The table below collects the minimum direct gap, transverse speed of sound and elastic constant C33 for 10 crystals that contain lithium. Every value comes from a PBE calculation carried out in Quantum ESPRESSO.

| crystal | minimum direct gap (eV) | transverse speed of sound (km/s) | C33 (GPa) |
|---|---|---|---|
| LiScF4 (R-3m) | 6.055 | 2.72 | 75.8 |
| CaLiInF6 (P-31c) | 5.533 | 2.66 | 73.3 |
| RbLiSO4 (P6_3) | 5.397 | 2.50 | 68.9 |
| LiBr (wurtzite) | 4.911 | 1.58 | 30.3 |
| LiCdPO4 (I-4) | 3.807 | 2.39 | 72.8 |
| Li2TaNbO6 (R-3) | 2.975 | 4.09 | 276.4 |
| Li2HfN2 (P-3m1) | 2.707 | 4.04 | 193.5 |
| Li2SnN2 (P-3m1) | 2.024 | 4.06 | 180.5 |
| LiBeP (P4/nmm) | 1.595 | 4.63 | 114.3 |
| Li3N (P6/mmm) | 1.273 | 5.11 | 143.4 |

The elastic constant C33 ranges from 30.3 GPa for LiBr up to 276.4 GPa for Li2TaNbO6. Looking at the elastic constant C33 and the transverse speed of sound side by side, the two tend to increase together: a higher elastic constant C33 mostly comes with a higher transverse speed of sound.

Set against LiBeP, Li2HfN2 breaks the pattern: with 193.5 GPa its elastic constant C33 is higher than the 114.3 GPa of LiBeP, but with 4.04 km/s its transverse speed of sound is lower than the 4.63 km/s of LiBeP. Another case of this kind involves Li2TaNbO6 and Li3N. With 276.4 GPa, the elastic constant C33 of Li2TaNbO6 is higher than the 143.4 GPa found for Li3N, and yet the transverse speed of sound of Li2TaNbO6 (4.09 km/s) is lower than that of Li3N (5.11 km/s). Averaged over the 3 crystals that contain nitrogen, the elastic constant C33 is 172.5 GPa. For the remaining crystals the mean is 101.7 GPa.